Computed surface energy, ionisation energy and mean nearest-neighbour distance for films with (10-10) faces

You'll find 15 films with (10-10) faces listed below together with their surface energy, ionisation energy and mean nearest-neighbour distance, each calculated with PBEsol using Quantum ESPRESSO 7.5.

```
crystal,crystal structure,film,surface energy (J/m²),ionisation energy (eV),mean nearest-neighbour distance (Å)
HgTe(10-10),wurtzite,4.0 Å,0.144,5.038,2.76
Sn3Se2S(10-10),P-3m1,10.8 Å,0.389,4.542,2.76
CdS(10-10),wurtzite,7.2 Å,0.376,5.928,2.45
AlP(10-10),wurtzite,6.7 Å,0.862,5.774,2.30
Zn2SeS(10-10),P6_3mc,10.1 Å,0.507,5.526,2.30
ZnS(10-10),wurtzite,16.4 Å,0.480,5.974,2.29
BaCa2F6(10-10),P-3m1,7.0 Å,0.528,7.291,2.25
Sc2GaN3(10-10),P-3m1,10.8 Å,2.880,4.347,2.05
Li3N(10-10),P6/mmm,12.5 Å,0.571,2.830,2.00
Mg2ZnO3(10-10),P-3m1,7.8 Å,2.650,4.060,1.96
VInC2(10-10),P6_3mc,8.9 Å,1.663,4.932,1.95
LiGaPb2O6(10-10),P-31m,9.3 Å,1.157,6.361,1.93
GaInCu2O4(10-10),P-3m1,8.2 Å,0.656,5.034,1.89
GaN(10-10),wurtzite,8.3 Å,1.751,5.750,1.87
AlN(10-10),wurtzite,16.2 Å,2.315,5.723,1.86
```

Broadly, the higher the surface energy, the smaller the mean nearest-neighbour distance, though the rule is not strict. Take Sc2GaN3(10-10) and GaInCu2O4(10-10), which do not fit: the surface energy of Sc2GaN3(10-10) is higher (2.880 J/m², against 0.656 J/m² for GaInCu2O4(10-10)), whilst its mean nearest-neighbour distance is larger (2.05 Å, against 1.89 Å). The mean surface energy is 1.879 J/m² for the 4 crystals that contain nitrogen and 0.856 J/m² for all the others. Sc2GaN3(10-10) has the highest surface energy in the table, at 2.880 J/m², and HgTe(10-10) the lowest, at 0.144 J/m².